### Calculated formation energy, mean nearest-neighbour distance and density of states near the Fermi level of crystals that contain titanium

This table collects 17 crystals that contain titanium together with their formation energy, mean nearest-neighbour distance and density of states near the Fermi level. The values come from calculations with rev-vdW-DF2, run in VASP. One column is different from the rest: the mean atomic mass follows from the formula and is not a calculated result. A word of caution: whether all of these crystals can be made is not something these calculations can show. Some of them are only on paper.

```
crystal,formation energy (eV/atom),mean nearest-neighbour distance (Å),DOS within 0.2 eV of the Fermi level (states/eV per atom),mean atomic mass (u)
TiBrO (Pmmn),-2.392,2.20,0.5,47.9
TiNbPb2O6 (Pmm2),-2.389,2.12,0.3,65.1
Ti2SeS3 (P3m1),-1.395,2.44,0.2,45.1
Hf2TiSe6 (P-3m1),-1.268,2.64,0.2,97.6
TiV2S6 (P-31m),-1.162,2.36,0.6,38.0
TiPtSe4 (P-3m1),-0.747,2.55,0.3,93.1
TiNbTe2Se2 (P3m1),-0.735,2.66,0.7,92.3
TiSnSe4 (P2/m),-0.687,2.61,0.3,80.4
TiPtTe2Se2 (Pm),-0.605,2.59,0.2,109.3
TiSn2Se6 (C2/m),-0.559,2.65,0.3,84.3
TiWTe3S (P3m1),-0.466,2.66,0.4,107.8
TiSnTe2Se2 (P3m1),-0.417,2.77,0.6,96.6
TiSnTe4 (P-3m1),-0.368,2.88,0.5,112.8
Ti2NiMo (P4/mmm),-0.292,2.66,0.9,62.6
TiGe3 (I4/mmm),-0.108,2.73,0.6,66.4
TiSi3SnC3 (P3m1),0.007,2.03,0.4,35.9
TiSiC2 (Pmm2),0.262,1.79,0.4,25.0
```

Crystals with a larger mean nearest-neighbour distance mostly have a higher mean atomic mass as well. TiGe3 and TiPtTe2Se2 go against this. With 2.73 Å, TiGe3 has the larger mean nearest-neighbour distance (for TiPtTe2Se2 it is 2.59 Å), but the mean atomic mass of TiGe3, 66.4 u, is lower than that of TiPtTe2Se2, 109.3 u. Here is one more case that breaks the pattern. The mean nearest-neighbour distance is larger for Ti2NiMo (2.66 Å) than for TiPtSe4 (2.55 Å), yet the mean atomic mass of Ti2NiMo, 62.6 u, is lower than the 93.1 u found for TiPtSe4. The largest mean nearest-neighbour distance belongs to TiSnTe4 (2.88 Å), and the smallest to TiSiC2 (1.79 Å).